### Calculated density of states near the Fermi level and defect formation energy for point defects in crystals that contain zinc

The 10 point defects in crystals that contain zinc in the table come with their density of states near the Fermi level and defect formation energy. These are PBEsol results from Quantum ESPRESSO 7.5.

| crystal | crystal structure | defect | DOS within 0.4 eV of the Fermi level (states/eV per atom) | defect formation energy (eV) |
|---|---|---|---|---|
| Na2Zn2SbAs | P4mm | Sb-on-As antisite, cell of 24 atoms | 0.08 | 0.285 |
| ZnSiSbAs | R3m | Si-on-As antisite, cell of 28 atoms | 0.15 | 1.280 |
| ZnCu2 | I4/mmm | N interstitial, cell of 28 atoms | 0.28 | 1.927 |
| Zn11Co2 | I-43m | Co vacancy, cell of 25 atoms | 0.34 | 0.411 |
| LaZnPd2 | P6_3/mmc | Zn vacancy, cell of 31 atoms | 0.47 | 1.909 |
| ZnCuO2 | P3m1 | O vacancy (next to 1 Cu and 3 Zn), cell of 35 atoms | 0.52 | 2.758 |
| CaHfZnIr | F-43m | Zn-on-Hf antisite, cell of 32 atoms | 0.56 | 0.768 |
| VZn3 | Cu3Au type | V vacancy, cell of 31 atoms | 0.59 | 1.467 |
| ZnPd6Pb | P4/mmm | Pd-on-Pb antisite, cell of 32 atoms | 0.89 | 1.066 |
| Ti2ZnPd | P4/mmm | Zn-on-Ti antisite, +2% biaxial strain in the (001) plane, cell of 32 atoms | 1.07 | 0.086 |

The highest defect formation energy in the table belongs to the O vacancy in ZnCuO2, at 2.758 eV. The lowest belongs to the Zn-on-Ti antisite in Ti2ZnPd, at 0.086 eV. In these crystals, defect formation energy and density of states near the Fermi level do not appear to be related in any clear way. All defects here carry no charge. The energies assume atoms are exchanged with the pure elements.